The table lists the band gap, effective electron mass and effective hole mass of 6 crystals of space group C2/m that contain oxygen, which we calculate with PBE in Quantum ESPRESSO 7.5.

| crystal | band gap (eV) | electron mass (mₑ) | hole mass (mₑ) |
|---|---|---|---|
| TiO2 | 2.77 | 2.0 | 3.716 |
| ZrHfGe2O8 | 1.42 | 0.3 | 1.786 |
| Lu2AlGaO6 | 3.44 | 0.4 | 2.647 |
| Cd2SeSO8 | 1.99 | 0.4 | 1.864 |
| NaCu7O4 | 0.80 | 1.5 | 1.092 |
| TaNbAl2O8 | 1.63 | 0.9 | 1.708 |

As a tendency, the table pairs a larger band gap with a larger effective hole mass. The tendency does not hold for Lu2AlGaO6 and TiO2. Although Lu2AlGaO6 has the larger band gap of the two, 3.44 eV against 2.77 eV, its effective hole mass of 2.647 mₑ is smaller than the 3.716 mₑ of TiO2. Lu2AlGaO6 has the largest band gap in the table, 3.44 eV, and NaCu7O4 has the smallest band gap, 0.80 eV.